Data for crystals of space group R-3: elastic constant C44, density, shear modulus and longitudinal speed of sound

For 11 crystals of space group R-3, the elastic constant C44, density, shear modulus and longitudinal speed of sound were calculated with CHGNet 0.3.0, using the chgnet package. The values are given in the table below.

| crystal | C44 (GPa) | density (g/cm³) | shear modulus (GPa) | longitudinal speed of sound (km/s) |
|---|---|---|---|---|
| Lu2O3 | 52 | 9.149 | 63.65 | 4.717 |
| In6MoO12 | 50 | 6.688 | 38.45 | 5.256 |
| Li2TaSbO6 | 90 | 6.294 | 75.19 | 5.965 |
| Y2ZnNiO6 | 47 | 5.957 | 45.54 | 6.072 |
| Ga2O3 | 46 | 5.872 | 62.04 | 6.105 |
| Na2VOsO6 | 16 | 5.788 | 32.70 | 5.362 |
| TiNiO3 | 56 | 4.946 | 55.56 | 6.687 |
| Li2NbSbO6 | 82 | 4.908 | 70.33 | 6.733 |
| KSbO3 | 23 | 4.313 | 27.45 | 4.961 |
| LiNbO3 | 6 | 4.201 | 17.06 | 4.587 |
| Al2O3 | 70 | 3.678 | 97.37 | 8.945 |

The longitudinal speed of sound ranges from 4.587 km/s for LiNbO3 to 8.945 km/s for Al2O3. A higher longitudinal speed of sound tends to go with a higher shear modulus in this table. This does not hold for Y2ZnNiO6 and Lu2O3. The longitudinal speed of sound of Y2ZnNiO6 is higher (6.072 km/s against 4.717 km/s), but its shear modulus is lower (45.54 GPa against 63.65 GPa). Similarly, the tendency is not reproduced in the comparison of TiNiO3 with Li2TaSbO6. Of the two, TiNiO3 has the higher longitudinal speed of sound (6.687 km/s, compared with 5.965 km/s for Li2TaSbO6), while its shear modulus (55.56 GPa) is lower than that of Li2TaSbO6 (75.19 GPa).

The calculations do not establish that every crystal listed can be made. Some are hypothetical and exist only on paper.